### Change in volume per atom, gap between filled and empty levels, maximum atomic spin moment and distance to the site's neighbours of point defects in crystals that contain gallium

Using the unnamed code with r2SCAN+D4, we calculated the change in volume per atom, gap between filled and empty levels, maximum atomic spin moment and distance to the site's neighbours of 6 point defects in crystals that contain gallium. The table summarises these values.

\begin{tabular}{lrrrrrr}
\hline
crystal & crystal structure & defect & change in volume (\%) & gap between filled and empty levels (eV) & max. spin moment of an atom (μB) & mean distance to neighbours (Å) \\
\hline
Ca2Ga2O5 & Ima2 & P-doped, cell of 36 atoms & 6.3 & 1.1 & 0.365 & 2.3148 \\
Ga2TeSe2 & I4\_1md & Bi-doped, cell of 30 atoms & 0.1 & 0.8 & 0.359 & 2.7104 \\
Al2GaInN4 & Cm & C-doped, cell of 32 atoms & 1.0 & 0.3 & 0.330 & 2.0085 \\
Ga2S3 & Cc & Sb-doped, cell of 40 atoms & 2.0 & 0.5 & 0.311 & 2.5850 \\
Ga2CuAsSe2 & I-4m2 & Bi-doped, cell of 30 atoms & 2.2 & 0.0 & 0.181 & 2.6446 \\
GaN & zinc blende & Cl-doped, cell of 32 atoms & 5.6 & 0.0 & 0.000 & 2.4561 \\
\hline
\end{tabular}

There is a general tendency for the maximum atomic spin moment to be larger in crystals whose gap between filled and empty levels is larger. Compare Sb-doped Ga2S3 with C-doped Al2GaInN4. Although the gap between filled and empty levels of Sb-doped Ga2S3 (0.5 eV) is larger than that of C-doped Al2GaInN4 (0.3 eV), the maximum atomic spin moment of Sb-doped Ga2S3 (0.311 μB) is smaller than that of C-doped Al2GaInN4 (0.330 μB).